Crystals of space group P4/nmm, computed Young's modulus, elastic constant C44 and formation energy

Calculated Young's modulus, elastic constant C44 and formation energy for 12 crystals of space group P4/nmm follow. Method: PBEsol, program: unnamed code.

| crystal | Young's modulus (GPa) | C44 (GPa) | formation energy (eV/atom) |
|---|---|---|---|
| ZrHfN2 | 414.9 | 126.60 | -1.90 |
| Ta2Ni3 | 232.9 | 101.09 | -0.31 |
| RuSiGe | 214.7 | 60.20 | -0.35 |
| CaPdBN | 182.9 | 62.30 | -0.99 |
| LaMgBN | 142.7 | 58.13 | -0.71 |
| ZrAg | 140.5 | 78.04 | -0.15 |
| LaCrPO | 125.6 | 41.53 | -1.90 |
| ThSb2 | 85.2 | 22.96 | -0.80 |
| BaZnPdSb2 | 71.2 | 36.91 | -0.71 |
| LiMgBi | 51.5 | 24.44 | -0.40 |
| LiCdBi | 41.8 | 13.12 | -0.23 |
| NaAgTe | 34.4 | 11.24 | -0.52 |

Mean formation energy: -1.20 eV/atom for the 3 crystals that contain nitrogen, -0.60 eV/atom for the rest. In this set, formation energy does not follow Young's modulus in any clear way.